### Crystals of space group P-6m2 that contain selenium: formation energy, lattice parameter a and density

I calculated the formation energy, lattice parameter a and density of 8 crystals of space group P-6m2 that contain selenium with rev-vdW-DF2, using VASP 6.6.1, and the table lists the results.

| crystal | formation energy (eV/atom) | a (Å) | density (g/cm³) |
|---|---|---|---|
| HgPbSe2 | -0.10 | 4.3263 | 6.5 |
| NbFeSe4 | -0.55 | 3.3911 | 6.3 |
| NbWSe4 | -0.70 | 3.3740 | 7.7 |
| ReMoTe2Se2 | -0.16 | 3.4777 | 8.3 |
| Ga2SeSO | -0.76 | 3.4025 | 5.3 |
| CdPbSeS | -0.37 | 4.7863 | 5.4 |
| BeGeTeSe | -0.14 | 3.9005 | 4.5 |
| TaWSe2S2 | -0.88 | 3.3103 | 8.2 |

A larger lattice parameter a mostly goes with a higher formation energy in this table. The formation energy of CdPbSeS is lower than that of BeGeTeSe (-0.37 eV/atom against -0.14 eV/atom), even though CdPbSeS has the larger lattice parameter a (4.7863 Å against 3.9005 Å). Of the crystals listed, CdPbSeS has the largest lattice parameter a, 4.7863 Å, and TaWSe2S2 the smallest, 3.3103 Å.